The table that follows gives calculated values of elastic constant C12, Young's modulus, density and elastic constant C44 for 6 crystals that contain aluminium. All calculations were run in VASP with AM05.

| crystal | C12 (GPa) | Young's modulus (GPa) | density (g/cm³) | C44 (GPa) |
|---|---|---|---|---|
| AlF3 (R-3c) | -51 | 98 | 3.0 | 50 |
| AlGa2Sb3 (I-4m2) | 19 | 77 | 5.1 | 39 |
| AlGa2As3 (I-4m2) | 24 | 105 | 4.7 | 54 |
| Mg2AlCuSe4 (I-42m) | 47 | 54 | 4.0 | 26 |
| AlNi (CsCl type) | 146 | 213 | 6.1 | 132 |
| AlIr (CsCl type) | 208 | 274 | 13.7 | 144 |

Within this set, AlIr shows the highest density and AlF3 the lowest. A higher elastic constant C12 generally goes along with a higher density in this table. The tendency is not without exceptions. Thus Mg2AlCuSe4 has a higher elastic constant C12 than AlGa2Sb3 (47 GPa against 19 GPa), yet its density is lower: 4.0 g/cm³ compared with 5.1 g/cm³.